Calculated density of states near the Fermi level, surface energy and mean nearest-neighbour distance of films with (111) faces

The table below holds the density of states near the Fermi level, surface energy and mean nearest-neighbour distance for 14 films with (111) faces. All values are computed with PBE in GPAW.

```
crystal     crystal structure    film  DOS within 0.2 eV of the Fermi level (states/eV per atom)  surface energy (J/m²)  mean nearest-neighbour distance (Å)
NiSi2(111)           fluorite  15.7 Å                                                       0.33                  0.998                                 2.34
TaCo3(111)         Cu3Au type   4.2 Å                                                       1.97                  2.647                                 2.45
Co(111)                   fcc  10.2 Å                                                       1.12                  2.119                                 2.46
PdSe2(111)               Pa-3  10.9 Å                                                       0.71                  0.590                                 2.53
Cu(111)                   fcc  12.6 Å                                                       0.32                  1.267                                 2.56
NbZn3(111)         Cu3Au type   4.5 Å                                                       0.89                  1.481                                 2.59
VPt3(111)          Cu3Au type   6.8 Å                                                       1.31                  1.743                                 2.70
ZnPt3(111)         Cu3Au type   9.1 Å                                                       1.04                  1.384                                 2.74
ScPt3(111)         Cu3Au type   4.6 Å                                                       1.16                  1.660                                 2.76
Pd(111)                   fcc   6.7 Å                                                       2.54                  1.402                                 2.79
PtSn2(111)           fluorite  15.1 Å                                                       0.48                  0.487                                 2.80
LuGa3(111)         Cu3Au type   9.8 Å                                                       0.44                  0.925                                 2.91
Au(111)                   fcc  16.8 Å                                                       0.31                  0.704                                 2.95
K(111)                    bcc  10.6 Å                                                       0.98                  0.142                                 4.47
```

I see a tendency for crystals with a higher density of states near the Fermi level to have a higher surface energy too, with some exceptions. This does not hold for K(111) and Cu(111): K(111) has the higher density of states near the Fermi level of the two, 0.98 states/eV per atom against 0.32 states/eV per atom, and still the lower surface energy, 0.142 J/m² against 1.267 J/m². Pd(111) and Co(111) also go against the tendency. Pd(111) has the higher density of states near the Fermi level (2.54 states/eV per atom against 1.12 states/eV per atom), yet its surface energy of 1.402 J/m² is lower than that of Co(111), which is 2.119 J/m². Of all the crystals here, Pd(111) has the highest density of states near the Fermi level (2.54 states/eV per atom) and Au(111) the lowest density of states near the Fermi level (0.31 states/eV per atom).